# Minimum optical phonon frequency, elastic constant C44 and shear modulus of crystals of space group P-6m2

This file covers 8 crystals of space group P-6m2. Their minimum optical phonon frequency, elastic constant C44 and shear modulus are results of calculations with MACE-MPA-0 in MACE 0.3.16, not measured values.

```json
[
  {"crystal": "HfNb3N4", "min. optical phonon at Γ (cm⁻¹)": 109, "C44 (GPa)": 179.9, "shear modulus (GPa)": 178.58},
  {"crystal": "In2CuGeO6", "min. optical phonon at Γ (cm⁻¹)": 68, "C44 (GPa)": 71.2, "shear modulus (GPa)": 36.64},
  {"crystal": "Co2Cu", "min. optical phonon at Γ (cm⁻¹)": 33, "C44 (GPa)": 55.5, "shear modulus (GPa)": 71.15},
  {"crystal": "MgIn2SnO6", "min. optical phonon at Γ (cm⁻¹)": -27, "C44 (GPa)": 54.5, "shear modulus (GPa)": 29.51},
  {"crystal": "HgRu4Pb", "min. optical phonon at Γ (cm⁻¹)": -63, "C44 (GPa)": 22.1, "shear modulus (GPa)": 39.70},
  {"crystal": "ZnHgS2", "min. optical phonon at Γ (cm⁻¹)": -187, "C44 (GPa)": 16.9, "shear modulus (GPa)": 15.31},
  {"crystal": "Al9Ni", "min. optical phonon at Γ (cm⁻¹)": 25, "C44 (GPa)": 11.0, "shear modulus (GPa)": 19.34},
  {"crystal": "AgSn3", "min. optical phonon at Γ (cm⁻¹)": 14, "C44 (GPa)": 5.1, "shear modulus (GPa)": 3.51}
]
```

In general, a higher elastic constant C44 is accompanied by a higher shear modulus, with some exceptions. In2CuGeO6 and Co2Cu run against the tendency: with an elastic constant C44 of 71.2 GPa against 55.5 GPa, In2CuGeO6 has the higher elastic constant C44, whereas its shear modulus, 36.64 GPa against 71.15 GPa, is lower. Values of the elastic constant C44 lie between 5.1 GPa, for AgSn3, and 179.9 GPa, for HfNb3N4.

Negative entries in the phonon frequency table stand for imaginary frequencies. Where these occur, the structure is not stable in this form.